**Fermi velocity and density of states near the Fermi level of crystals of two elements**

For 9 crystals of two elements, the table gives the Fermi velocity and density of states near the Fermi level as calculated with PBE in SIESTA. All crystal structures had been relaxed with another method, PBEsol, before these runs.

```
crystal	structure	mean Fermi velocity (×10⁵ m/s)	DOS within 0.2 eV of the Fermi level (states/eV per atom)
CuRh	WC type	2.84	1.38
HfRh3	Cu3Au type	4.39	0.86
MgTi	CsCl type	2.07	0.82
MnP	NiAs type	3.18	0.79
AgMo	Cmmm	5.61	0.70
ZrAu2	I4/mmm	2.40	0.56
MnPd	P4/mmm	6.31	0.38
Al2Cu	I4/mmm	11.49	0.36
ScB2	P6/mmm	6.06	0.30
```

Where the Fermi velocity is higher, the density of states near the Fermi level is usually lower. Compare HfRh3 and ZrAu2: the Fermi velocity of HfRh3 is higher (4.39 ×10⁵ m/s against 2.40 ×10⁵ m/s), but its density of states near the Fermi level is higher (0.86 states/eV per atom against 0.56 states/eV per atom). The Fermi velocity ranges from 2.07 ×10⁵ m/s for MgTi to 11.49 ×10⁵ m/s for Al2Cu.